**Mean nearest-neighbour distance, net spin moment per atom and formation energy for a set of crystals that contain chromium**

For 7 crystals that contain chromium, the mean nearest-neighbour distance, net spin moment per atom and formation energy were calculated in VASP 6.6.1 at the PBEsol level and are listed below.

```
crystal,structure,mean nearest-neighbour distance (Å),net moment per atom (μB),formation energy (eV/atom)
NbCr4N5,Immm,2.035,0.95,-0.6632
CrO2,fluorite,2.015,0.67,-1.7431
CrNiBi2O6,R3,2.022,0.40,-1.3651
BaCaCr2O6,P4/mmm,2.041,0.39,-2.4466
La2CrO4,I4/mmm,2.079,0.34,-2.8912
Hf2Nb2CrN5,R3m,2.165,0.20,-1.3950
CrFeTeS,P3m1,2.459,0.02,-0.1479
```

At the top of the net spin moment per atom range sits NbCr4N5 with 0.95 μB. At the bottom is CrFeTeS with 0.02 μB. Net spin moment per atom and mean nearest-neighbour distance tend to move in opposite directions here, with some exceptions. One exception: NbCr4N5 has the larger net spin moment per atom (0.95 μB against 0.67 μB for CrO2), yet its mean nearest-neighbour distance (2.035 Å) is larger than that of CrO2 (2.015 Å).